**Arsenic-doped crystals that contain nitrogen compared by distance to the site's neighbours, change in volume per atom and gap between filled and empty levels**

Calculations with PBEsol, run in VASP 6.6.1, supplied the distance to the site's neighbours, change in volume per atom and gap between filled and empty levels of the 10 arsenic-doped crystals that contain nitrogen collected in the table below.

```
crystal     crystal structure                      defect  mean distance to neighbours (Å)  change in volume (%)  gap between filled and empty levels (eV)
Al2GaIn3N6               P3m1  As-doped, cell of 36 atoms                             2.42                 3.769                                       0.0
ScIn3N4                 P-43m  As-doped, cell of 32 atoms                             2.52                 3.749                                       0.5
Al3InN4                 P-43m  As-doped, cell of 32 atoms                             2.32                 4.912                                       1.1
InN                  wurtzite  As-doped, cell of 36 atoms                             2.50                 3.443                                       0.0
AlGa3P2N2                  Pm  As-doped, cell of 32 atoms                             2.36                 0.762                                       0.0
Mg3MoN4                Pmn2_1  As-doped, cell of 32 atoms                             2.46                 4.633                                       2.1
GaN                  wurtzite  As-doped, cell of 36 atoms                             2.26                 4.259                                       1.2
CuSeCN                    R3m  As-doped, cell of 32 atoms                             1.88                -0.661                                       0.0
Si2N2O                 Cmc2_1  As-doped, cell of 30 atoms                             2.29                 2.455                                       0.7
Ga2InN3                P6_3mc  As-doped, cell of 36 atoms                             2.40                 3.944                                       0.0
```

As a rule, crystals with a larger gap between filled and empty levels here also have a larger change in volume per atom, though the pattern is not without exceptions. Not every crystal follows suit. Although As-doped Si2N2O exceeds As-doped Ga2InN3 in gap between filled and empty levels, with 0.7 eV against 0.0 eV, its change in volume per atom of 2.455 % is smaller than that of As-doped Ga2InN3, which is 3.944 %.